Table of minimum optical phonon frequency, maximum zone-centre phonon frequency without LO shift and Young's modulus for crystals that contain silicon

The table below lists minimum optical phonon frequency, maximum zone-centre phonon frequency without LO shift and Young's modulus for 16 crystals that contain silicon, calculated with PET-OMat-S in UPET.

```
crystal     structure  min. optical phonon at Γ (cm⁻¹)  max. phonon at Γ, no LO shift (cm⁻¹)  Young's modulus (GPa)
SrY2Si2          P4mm                               36                                297.05                  20.70
ZnSiSb2           R3m                               35                                338.14                  46.42
ZnAg2SiSe4        I-4                               26                                373.97                  47.01
VPt7Si5Ge3         Pm                               39                                386.08                 146.76
V2NiMoSi2         R3m                              117                                392.87                  95.56
HfNiSi4          R-3m                              111                                392.92                 166.22
TiCoNi2Si8       Cmmm                             -127                                398.64                 127.59
NiPdPtSi       Pmc2_1                               49                                405.92                 122.76
HfMnSi2        Pmn2_1                              116                                426.28                 206.53
Nb2CrSi6         C222                              155                                433.76                 295.82
CoRu5Si2Ge       Amm2                               90                                440.89                 233.91
Lu2Ru3Si5        Ibam                               69                                456.74                 208.30
VMnSi2           P2_1                              163                                465.48                 252.12
TaFe6Si6       P6/mmm                              116                                482.73                 229.88
Ti2Si3C5         P3m1                               94                                819.71                 232.26
HfSi2GeO8        Pmmm                             -106                                916.45                 315.91
```

Maximum zone-centre phonon frequency without LO shift is highest for HfSi2GeO8 (916.45 cm⁻¹) and lowest for SrY2Si2 (297.05 cm⁻¹). In most pairs of crystals, the one with the higher maximum zone-centre phonon frequency without LO shift also has the higher Young's modulus. The tendency does not hold for TaFe6Si6 and Nb2CrSi6. With maximum zone-centre phonon frequency without LO shift values of 482.73 cm⁻¹ and 433.76 cm⁻¹, the Young's modulus of TaFe6Si6 is lower: 229.88 GPa against 295.82 GPa. The same deviation appears for NiPdPtSi and VPt7Si5Ge3. With 405.92 cm⁻¹ against 386.08 cm⁻¹, the maximum zone-centre phonon frequency without LO shift of NiPdPtSi is higher. Its Young's modulus, 122.76 GPa, is nevertheless lower than that of VPt7Si5Ge3, 146.76 GPa. Negative entries in the phonon table denote imaginary frequencies. Their presence shows that the structure is not stable in this form.